**Computed formation energy and net spin moment per atom for crystals that contain iron**

This table gives calculated formation energy and net spin moment per atom for 9 crystals that contain iron. The calculations used PBE and were run in VASP. Mean atomic masses were taken from the formulas rather than calculated.

| crystal | structure | formation energy (eV/atom) | net moment per atom (μB) | mean atomic mass (u) |
|---|---|---|---|---|
| Fe4CoNi2Pt | P4/mmm | 0.004 | 1.84 | 74.3 |
| LaFe3B | Imma | −0.109 | 1.00 | 63.5 |
| FeCo7 | P4/mmm | 0.020 | 1.75 | 58.5 |
| Y9Fe10Si10 | Immm | −0.599 | 0.00 | 56.5 |
| Ca5Fe2Ge2 | Pbam | −0.148 | 0.52 | 50.8 |
| Y2Fe12P7 | P-3 | −0.692 | 0.26 | 50.7 |
| CdFeO2 | I4_122 | −0.917 | 0.71 | 50.1 |
| CaMg2GaFe2 | P2_1/m | 0.079 | 0.00 | 45.0 |
| MgCr4FeO8 | Imm2 | −1.982 | 0.29 | 29.7 |

On the whole, the mean atomic mass and the net spin moment per atom rise together, though not in every case. Y9Fe10Si10 and CdFeO2 are an exception. Y9Fe10Si10 has a higher mean atomic mass than CdFeO2 (56.5 u and 50.1 u), but a smaller net spin moment per atom (0.00 μB and 0.71 μB).